The following table gives the formation energy, volume per atom and density of 8 crystals with the rock-salt structure, as calculated in UPET with PET-OMat-S.

| crystal | formation energy (eV/atom) | volume per atom (Å³) | density (g/cm³) |
|---|---|---|---|
| BeTe | 0.1323 | 19.3 | 5.885 |
| TaB | −0.6762 | 12.1 | 13.107 |
| GeSe | −0.2046 | 22.8 | 5.522 |
| HgS | 0.0412 | 21.7 | 8.897 |
| NiSi | 0.0333 | 13.3 | 5.403 |
| LuTe | −1.0900 | 27.6 | 9.106 |
| GdN | −1.6492 | 15.5 | 9.156 |
| MoP | 0.0062 | 15.2 | 6.922 |

In this table, the volume per atom and the density show no clear relation to each other. The density of a crystal follows from two quantities: the mean atomic mass and the volume per atom. Dividing the first, in u, by the second, in Å³, and multiplying by 1.6605 gives g/cm³.